**Results for crystals of space group P-43m: longitudinal speed of sound and elastic constant C11**

For 9 crystals of space group P-43m, the longitudinal speed of sound and elastic constant C11 were calculated with LDA using SIESTA. The results are tabulated below.

```
crystal      longitudinal speed of sound (km/s)  C11 (GPa)
Mg3CdTe4                                   3.66         52
Hf4CoIr3Sb4                                4.75        290
Li3TaS4                                    2.71         32
Tl4SnS4                                    2.61         54
Si5Sn3                                     5.57        114
Si3As4                                     5.24        104
ZnCd3S4                                    4.56         89
TaAu3S4                                    2.98         88
ZnCd3Se4                                   3.90         77
```

Where the longitudinal speed of sound was higher, the elastic constant C11 was usually higher too. Mg3CdTe4 and Tl4SnS4 went against this tendency. Mg3CdTe4 had the higher longitudinal speed of sound (3.66 km/s against 2.61 km/s), yet its elastic constant C11 (52 GPa) was lower than that of Tl4SnS4 (54 GPa). Hf4CoIr3Sb4 had the highest elastic constant C11, at 290 GPa, and Li3TaS4 the lowest, at 32 GPa.